We report the maximum gap near the Fermi level and maximum atomic spin moment of 12 point defects in crystals that contain oxygen. All values were computed with r2SCAN+D3(BJ)-ATM in the unnamed plane-wave code. The crystal structures were relaxed beforehand with r2SCAN.

```json
[
  {"crystal": "Mg2Zn3O5", "crystal structure": "Imm2", "defect": "Cu-doped, cell of 30 atoms", "max. gap near the Fermi level (eV)": 0.6, "max. spin moment of an atom (μB)": 0.7},
  {"crystal": "ZnWO4", "crystal structure": "P2/c", "defect": "12.5% N", "max. gap near the Fermi level (eV)": 1.2, "max. spin moment of an atom (μB)": 0.6},
  {"crystal": "YAlO3", "crystal structure": "R32", "defect": "Ge-doped, cell of 40 atoms", "max. gap near the Fermi level (eV)": 2.1, "max. spin moment of an atom (μB)": 0.2},
  {"crystal": "MgZnO2", "crystal structure": "Cm", "defect": "Zn vacancy (site 1 of 4), cell of 31 atoms", "max. gap near the Fermi level (eV)": 2.2, "max. spin moment of an atom (μB)": 0.5},
  {"crystal": "LuYTa2O8", "crystal structure": "C2", "defect": "middle pair of N dopants, cell of 24 atoms", "max. gap near the Fermi level (eV)": 2.2, "max. spin moment of an atom (μB)": 1.3},
  {"crystal": "LuVO4", "crystal structure": "I4_1/a", "defect": "Sn-doped, cell of 24 atoms", "max. gap near the Fermi level (eV)": 2.7, "max. spin moment of an atom (μB)": 0.1},
  {"crystal": "Sr2ZrTiO6", "crystal structure": "I4/m", "defect": "Sr vacancy, cell of 39 atoms", "max. gap near the Fermi level (eV)": 3.0, "max. spin moment of an atom (μB)": 0.1},
  {"crystal": "TaNbO5", "crystal structure": "P1", "defect": "Ti-doped, cell of 42 atoms", "max. gap near the Fermi level (eV)": 3.1, "max. spin moment of an atom (μB)": 0.1},
  {"crystal": "Sc2AlGaO6", "crystal structure": "Cm", "defect": "Sc vacancy (6-fold site), cell of 29 atoms", "max. gap near the Fermi level (eV)": 3.3, "max. spin moment of an atom (μB)": 0.7},
  {"crystal": "Al3GaO6", "crystal structure": "Cm", "defect": "Al vacancy (site 2 of 3), cell of 29 atoms", "max. gap near the Fermi level (eV)": 3.4, "max. spin moment of an atom (μB)": 0.7},
  {"crystal": "Y2Zr2O7", "crystal structure": "Fd-3m", "defect": "Y vacancy, cell of 43 atoms", "max. gap near the Fermi level (eV)": 3.4, "max. spin moment of an atom (μB)": 0.2},
  {"crystal": "Na2CO3", "crystal structure": "C2/m", "defect": "25% B", "max. gap near the Fermi level (eV)": 4.4, "max. spin moment of an atom (μB)": 0.2}
]
```

At 4.4 eV, Na2CO3 with 25% B shows the largest maximum gap near the Fermi level of the set. Cu-doped Mg2Zn3O5 shows the smallest, with 0.6 eV. Knowing the maximum atomic spin moment of a crystal here does not indicate its maximum gap near the Fermi level in any clear way. Averaged over the 3 crystals that contain zinc, the maximum gap near the Fermi level is 1.3 eV. The other crystals give a mean of 3.1 eV.